**Formation energy, density and mean nearest-neighbour distance for a set of crystals that contain copper**

SIESTA calculations at the PBEsol level gave the formation energy, density and mean nearest-neighbour distance of 12 crystals that contain copper shown in the table. The mean atomic mass is not a result of the calculations. It follows directly from the chemical formula.

| crystal | formation energy (eV/atom) | density (g/cm³) | mean atomic mass (u) | mean nearest-neighbour distance (Å) |
|---|---|---|---|---|
| In2Cu (P4/mmm) | 0.121 | 7.699 | 98 | 2.739 |
| In3Cu2 (C2/m) | 0.183 | 8.278 | 94 | 2.724 |
| NiCuSn8 (C222) | -0.047 | 7.713 | 107 | 2.717 |
| NbCu (CsCl type) | 0.213 | 8.910 | 78 | 2.666 |
| CdCu2GeTe4 (I-4) | 0.002 | 6.036 | 103 | 2.591 |
| Cu2Pt (C2/m) | -0.104 | 14.091 | 107 | 2.560 |
| Cu4AgPt (Cm) | 0.012 | 11.929 | 93 | 2.531 |
| Cu5Ag (P4/mmm) | 0.062 | 9.630 | 71 | 2.511 |
| Co2Cu (C2/m) | 0.108 | 9.371 | 60 | 2.424 |
| NbCu3Te2S2 (Cmm2) | -0.357 | 5.466 | 75 | 2.394 |
| Cd2CuGeO4 (Cm) | -0.904 | 6.337 | 53 | 1.988 |
| SrCu2O2 (I4_1/amd) | -1.453 | 5.727 | 49 | 1.957 |

With 2.739 Å, In2Cu has the largest mean nearest-neighbour distance in the table, while SrCu2O2 has the smallest, 1.957 Å. There is a tendency for the mean nearest-neighbour distance to be larger in crystals whose mean atomic mass is higher. This does not hold for Cu2Pt and In3Cu2: Cu2Pt has the higher mean atomic mass of the two, 107 u compared with 94 u, while its mean nearest-neighbour distance of 2.560 Å is smaller than the 2.724 Å of In3Cu2. NiCuSn8 and In2Cu form another exception. Although NiCuSn8 has a higher mean atomic mass than In2Cu (107 u and 98 u), the mean nearest-neighbour distance of NiCuSn8 (2.717 Å) is smaller than that of In2Cu (2.739 Å).